**Computed density of states near the Fermi level and Fermi velocity of crystals that contain lanthanum**

The table lists the density of states near the Fermi level and Fermi velocity of 7 crystals that contain lanthanum, calculated with r2SCAN+rVV10 in VASP. All structures were first relaxed with PBEsol.

| crystal | structure | DOS within 0.2 eV of the Fermi level (states/eV per atom) | mean Fermi velocity (×10⁵ m/s) |
|---|---|---|---|
| LaInAu2 | Heusler | 0.44 | 7.93 |
| LaS | rock salt | 0.52 | 7.57 |
| LaTl3 | Cu3Au type | 0.51 | 6.63 |
| LaPt2Si | R-3m | 0.42 | 6.58 |
| LaPt | Cmcm | 0.69 | 5.67 |
| LaCdCuAu | F-43m | 0.85 | 4.73 |
| LaCeMg2 | Heusler | 1.75 | 1.51 |

LaCeMg2 has the highest density of states near the Fermi level in the table, 1.75 states/eV per atom, and LaPt2Si the lowest, 0.42 states/eV per atom. The density of states near the Fermi level tends to be lower where the Fermi velocity is higher. LaS and LaPt2Si go against this. LaS has the higher Fermi velocity (7.57 ×10⁵ m/s against 6.58 ×10⁵ m/s), yet its density of states near the Fermi level is higher: 0.52 states/eV per atom against 0.42 states/eV per atom.